**Computed mean nearest-neighbour distance and surface energy for films with (11-20) faces that contain copper**

The table below gives mean nearest-neighbour distance and surface energy for 18 films with (11-20) faces that contain copper. All values were obtained from SevenNet-0 calculations carried out in SevenNet.

```
crystal           crystal structure    film  mean nearest-neighbour distance (Å)  surface energy (J/m²)
CuAuSn2(11-20)                P-3m1   8.5 Å                                2.679                    0.5
LaCu2(11-20)                 P6/mmm  10.7 Å                                2.676                    1.0
Al2CuAg(11-20)                  R3m   4.3 Å                                2.590                    1.0
Al3Cu(11-20)                   R-3m   7.1 Å                                2.548                    0.8
Cu3AgPt(11-20)                  R3m   4.1 Å                                2.525                    1.4
CuRh(11-20)                 WC type   5.3 Å                                2.525                    1.8
LuZnCuAs2(11-20)               P3m1   4.0 Å                                2.516                    0.7
NiCu3(11-20)                   R-3m   7.5 Å                                2.440                    1.6
Cu2TeSe(11-20)                P-6m2   6.1 Å                                2.427                    0.2
NiCu(11-20)                    R-3m   8.8 Å                                2.420                    1.7
CoNiCu(11-20)                  P3m1   6.3 Å                                2.402                    1.9
ZnCuSe2(11-20)                  R3m   5.9 Å                                2.396                    0.3
CoCu(11-20)                    R-3m   3.7 Å                                2.343                    2.0
GaCuS2(11-20)                  P3m1   7.5 Å                                2.253                    0.2
LaCuO2(11-20)                  R-3m   7.6 Å                                1.924                    0.6
InCuO2(11-20)                  R-3m   5.0 Å                                1.899                    0.8
AlInCu2O4(11-20)               R-3m   7.7 Å                                1.890                    0.6
GaInCu2O4(11-20)              P-3m1   6.4 Å                                1.883                    0.6
```

No systematic connection between the mean nearest-neighbour distance and the surface energy is apparent in these results. Taking only the 3 crystals that contain nickel, the mean surface energy comes to 1.7 J/m². Over all other entries it is 0.8 J/m². With almost equal mean nearest-neighbour distances (2.420 Å for NiCu(11-20), 2.396 Å for ZnCuSe2(11-20)), the two crystals still differ distinctly in surface energy: 1.7 J/m² against 0.3 J/m².